# Table of formation energy and mean nearest-neighbour distance for crystals of space group P6_3/mmc that contain nitrogen

For 14 crystals of space group P6_3/mmc that contain nitrogen, the formation energy and mean nearest-neighbour distance were calculated with PET-OMat-S, using UPET, and the results are collected in the following table. Unlike the other columns, the mean atomic mass is not calculated but taken from the formula.

```
crystal,formation energy (eV/atom),mean nearest-neighbour distance (Å),mean atomic mass (u)
GaSiN2,0.0989,1.78,31.5
VN,-1.1644,2.06,32.5
Ti4SiN3,-1.5202,2.17,32.7
V2AlN,-0.8126,2.18,35.7
MgMoN2,-0.9536,2.15,37.1
AlMoN2,-0.5543,2.10,37.7
MgAgN,0.1853,2.31,48.7
YTi2N,-0.7824,2.37,49.7
Zr2AlN,-1.1291,2.45,55.9
Ti2InN,-1.1096,2.33,56.1
RuMoN2,-0.0128,2.15,56.3
Ta2NbN3,-0.9564,2.23,82.8
Ba3AgN,-0.3231,2.96,106.8
Ba3SbN,-0.8232,2.94,109.6
```

The largest mean nearest-neighbour distance is found for Ba3AgN and the smallest for GaSiN2. On the whole, the crystals with the higher mean atomic mass are also those with the larger mean nearest-neighbour distance. RuMoN2 and MgAgN form an exception: with mean atomic mass values of 56.3 u and 48.7 u, the mean nearest-neighbour distance of RuMoN2 (2.15 Å) is smaller than that of MgAgN (2.31 Å).